Calculated values of distance to the site's neighbours and maximum gap near the Fermi level across point defects in crystals that contain sulfur

Using r2SCAN as implemented in the unnamed code, we computed the distance to the site's neighbours and maximum gap near the Fermi level of 7 point defects in crystals that contain sulfur. The table below summarizes these values.

| crystal | crystal structure | defect | mean distance to neighbours (Å) | max. gap near the Fermi level (eV) |
|---|---|---|---|---|
| CuInS2 | P-4m2 | 10% Zn | 2.35 | 0.49 |
| ZnS | zinc blende | Se-doped, cell of 32 atoms | 2.43 | 2.63 |
| SnS2 | Fd-3m | I-doped, cell of 48 atoms | 3.02 | 1.40 |
| MgS | rock salt | Se-doped, cell of 32 atoms | 2.66 | 3.36 |
| PbSbS2Br | C2/m | P-doped, cell of 30 atoms | 2.75 | 1.04 |
| Cd5HgSeS5 | P31m | 20% As | 2.59 | 0.77 |
| CuCSN | R3m | 12.5% Cd | 2.23 | 1.49 |

The largest distance to the site's neighbours in the table belongs to I-doped SnS2 (3.02 Å), and the smallest belongs to CuCSN with 12.5% Cd (2.23 Å). Within this table, the distance to the site's neighbours and the maximum gap near the Fermi level show no clear relation to each other.